Consider the 8 crystals of four elements in the table below, whose band gaps have been obtained from PBE+U calculations run in GPAW 26.7.0. The crystal structures used here had been relaxed beforehand with another method, PBEsol. The mean atomic mass in the table is not a result of the calculations but follows directly from the formula.

| crystal | mean atomic mass (u) | band gap (eV) |
|---|---|---|
| ZrHfGe2O8 (C222) | 45.2 | 3.107 |
| MnCoAg2O4 (I-4m2) | 49.2 | 0.000 |
| Hf2NbGeO8 (Pmm2) | 54.2 | 0.000 |
| BaZrCuO4 (I4mm) | 50.9 | 0.000 |
| FeRuBi2O6 (R3) | 67.1 | 0.000 |
| Ti2SnPbO6 (Fm-3m) | 51.8 | 1.256 |
| SrZrCo2O6 (P4/mmm) | 39.3 | 0.999 |
| ZrHfSi2O8 (C222) | 37.8 | 3.701 |

If we split the table, the 3 crystals that contain hafnium come to a mean band gap of 2.269 eV, and the remaining ones to 0.451 eV. As a rule, though not without exceptions, a higher mean atomic mass goes together with a smaller band gap in this table. A case that runs against it is Ti2SnPbO6, whose mean atomic mass of 51.8 u exceeds the 49.2 u of MnCoAg2O4, while its band gap of 1.256 eV is larger than the value for MnCoAg2O4, 0.000 eV.